For 11 crystals that contain nickel, the elastic constant C11, transverse speed of sound and shear modulus were computed with PET-OMat-S in UPET 0.3.1, and the results appear in the table.

```
crystal              C11 (GPa)  transverse speed of sound (km/s)  shear modulus (GPa)
Zn2NiAuGe2 (R3m)           116                             1.467                   18
Ti4NiPt3Ge4 (R3m)          236                             2.584                   60
V4Ni4Si3Sn (P-43m)         241                             3.464                   74
NiO (R-3m)                 292                             3.696                   90
LuFeNiO4 (R3m)             224                             2.809                   54
Co3Ni3Pt (R3m)             376                             2.948                   96
Mg2Co3Ni3C2 (P-4m2)        342                             3.514                   80
NiIr (P4/mmm)              440                             2.753                  124
NiAuSb2 (P-3m1)            134                             1.727                   30
NiPtGe (P3m1)              240                             1.702                   36
Ni6PdPt (P4/mmm)           270                             2.739                   85
```

Where the shear modulus was higher, the elastic constant C11 was usually higher too. Not every pair followed this tendency. Ti4NiPt3Ge4 had the higher shear modulus (60 GPa against 36 GPa for NiPtGe), yet its elastic constant C11 was lower: 236 GPa against 240 GPa.

The elastic constant C11 ranged from 116 GPa for Zn2NiAuGe2 to 440 GPa for NiIr. Among the 3 crystals that contain germanium, the elastic constant C11 averaged 197 GPa, against 290 GPa among the rest.